Data on films with (11-20) faces: electron affinity, ionisation energy and minimum direct gap

This table collects calculated electron affinity, ionisation energy and minimum direct gap for 7 films with (11-20) faces, obtained with HSE06 as implemented in VASP. With PBEsol, the crystal structures had been relaxed prior to the calculations reported here.

```
crystal          crystal structure                   film  electron affinity (eV)  ionisation energy (eV)  minimum direct gap (eV)
ZnCdTe2(11-20)                P3m1                  6.6 Å                     3.2                     5.9                      2.8
Li2BrCl(11-20)                P3m1                  8.0 Å                     1.6                     8.1                      6.5
ScInS2(11-20)                    –  7 Å, S at the surface                     3.8                     5.2                      1.7
GaInSb2(11-20)                P3m1                  6.7 Å                     4.2                     5.3                      1.5
CsRbSnF6(11-20)               P3m1                  6.2 Å                     1.9                     9.5                      7.6
TiSiC2(11-20)                 P3m1                  4.9 Å                     3.4                     4.6                      1.3
CaCd2As2(11-20)              P-3m1                  6.6 Å                     3.8                     4.6                      0.8
```

Crystals with a larger minimum direct gap mostly have a higher ionisation energy as well. Compared with GaInSb2(11-20), ScInS2(11-20) has the larger minimum direct gap (1.7 eV against 1.5 eV), but its ionisation energy, 5.2 eV, is lower than the 5.3 eV of GaInSb2(11-20).